For 15 crystals of three elements, the elastic constant C11, minimum optical phonon frequency, elastic constant C44 and bulk modulus were calculated with PET-OMat-S. The calculations were run in UPET 0.3.1, and the results are collected in the table.

```json
[
  {"crystal": "Mg2In3Ag3", "structure": "P-6m2", "C11 (GPa)": 57.07, "min. optical phonon at Γ (cm⁻¹)": 48, "C44 (GPa)": 20.3, "bulk modulus (GPa)": 50.6},
  {"crystal": "ZnPbTe2", "structure": "R-3m", "C11 (GPa)": 58.68, "min. optical phonon at Γ (cm⁻¹)": -34, "C44 (GPa)": 13.4, "bulk modulus (GPa)": 44.7},
  {"crystal": "AlAgTe2", "structure": "P-3m1", "C11 (GPa)": 77.13, "min. optical phonon at Γ (cm⁻¹)": 49, "C44 (GPa)": 1.7, "bulk modulus (GPa)": 53.7},
  {"crystal": "Mg5TeS4", "structure": "I-4m2", "C11 (GPa)": 78.74, "min. optical phonon at Γ (cm⁻¹)": 50, "C44 (GPa)": 22.6, "bulk modulus (GPa)": 48.7},
  {"crystal": "ThIn4C4", "structure": "I4/m", "C11 (GPa)": 180.10, "min. optical phonon at Γ (cm⁻¹)": -69, "C44 (GPa)": 17.9, "bulk modulus (GPa)": 110.1},
  {"crystal": "Mn2Pd5Pt", "structure": "P4/mmm", "C11 (GPa)": 181.93, "min. optical phonon at Γ (cm⁻¹)": 96, "C44 (GPa)": 83.6, "bulk modulus (GPa)": 146.2},
  {"crystal": "Fe6CoPt", "structure": "R-3m", "C11 (GPa)": 290.56, "min. optical phonon at Γ (cm⁻¹)": 114, "C44 (GPa)": 70.9, "bulk modulus (GPa)": 167.2},
  {"crystal": "MnFe2Ni9", "structure": "P-3m1", "C11 (GPa)": 331.83, "min. optical phonon at Γ (cm⁻¹)": 123, "C44 (GPa)": 81.2, "bulk modulus (GPa)": 178.7},
  {"crystal": "Ta2SiN", "structure": "P4/mmm", "C11 (GPa)": 336.54, "min. optical phonon at Γ (cm⁻¹)": -187, "C44 (GPa)": 41.6, "bulk modulus (GPa)": 235.8},
  {"crystal": "MnIr3N", "structure": "Pm-3m", "C11 (GPa)": 343.11, "min. optical phonon at Γ (cm⁻¹)": -177, "C44 (GPa)": 66.8, "bulk modulus (GPa)": 223.9},
  {"crystal": "CoNiPt2", "structure": "P3m1", "C11 (GPa)": 364.07, "min. optical phonon at Γ (cm⁻¹)": 44, "C44 (GPa)": 39.9, "bulk modulus (GPa)": 214.0},
  {"crystal": "Co5Ni2Pt3", "structure": "P3m1", "C11 (GPa)": 371.95, "min. optical phonon at Γ (cm⁻¹)": 16, "C44 (GPa)": 30.3, "bulk modulus (GPa)": 208.8},
  {"crystal": "ErNbC2", "structure": "R-3m", "C11 (GPa)": 388.75, "min. optical phonon at Γ (cm⁻¹)": 124, "C44 (GPa)": 161.4, "bulk modulus (GPa)": 202.3},
  {"crystal": "ZrMoN2", "structure": "R-3m", "C11 (GPa)": 403.53, "min. optical phonon at Γ (cm⁻¹)": 98, "C44 (GPa)": 184.7, "bulk modulus (GPa)": 287.7},
  {"crystal": "NbCrC2", "structure": "P-6m2", "C11 (GPa)": 499.06, "min. optical phonon at Γ (cm⁻¹)": 240, "C44 (GPa)": 177.6, "bulk modulus (GPa)": 288.4}
]
```

Among the listed crystals, the bulk modulus is highest for NbCrC2, at 288.4 GPa, and lowest for ZnPbTe2, at 44.7 GPa. A tendency can be seen for the elastic constant C11 to be higher in crystals whose bulk modulus is higher. An exception is found for Ta2SiN and ErNbC2: the bulk modulus of Ta2SiN is higher (235.8 GPa against 202.3 GPa), yet its elastic constant C11 is lower (336.54 GPa against 388.75 GPa). The mean bulk modulus is 49.0 GPa for the 3 crystals that contain tellurium and 192.8 GPa for all others. Imaginary phonon frequencies are given as negative values in this table, and their presence indicates that the structure is not stable as it stands.